### Crystals of three elements: densities

The following 8 crystals of three elements are listed with their densities, as calculated with HSE12s+SOC in the unnamed program. The column for mean atomic mass is derived from the formula rather than from the calculations.

| crystal | structure | density (g/cm³) | mean atomic mass (u) |
|---|---|---|---|
| MgTa2O6 | C2/m | 7.287 | 54 |
| MgNb2O6 | C2/m | 4.639 | 34 |
| Nb4Se3S | P-6m2 | 7.854 | 80 |
| NbInO4 | P2/c | 6.352 | 45 |
| In4AuPd | P4/mmm | 9.351 | 127 |
| MgV2O6 | C2/m | 3.154 | 25 |
| In4NiPd | P4/mmm | 8.403 | 104 |
| NbTlO4 | P2/c | 8.015 | 60 |

- On the whole, the mean atomic mass and the density rise together: where the mean atomic mass is higher, the density is mostly higher too.
- The trend does not hold everywhere. Compared with NbTlO4, Nb4Se3S has a higher mean atomic mass (80 u against 60 u), but its density is lower (7.854 g/cm³ against 8.015 g/cm³).
- To obtain the density, the mean atomic mass is divided by the volume per atom. For masses in u and volumes in Å³, the result is multiplied by 1.6605 to express it in g/cm³.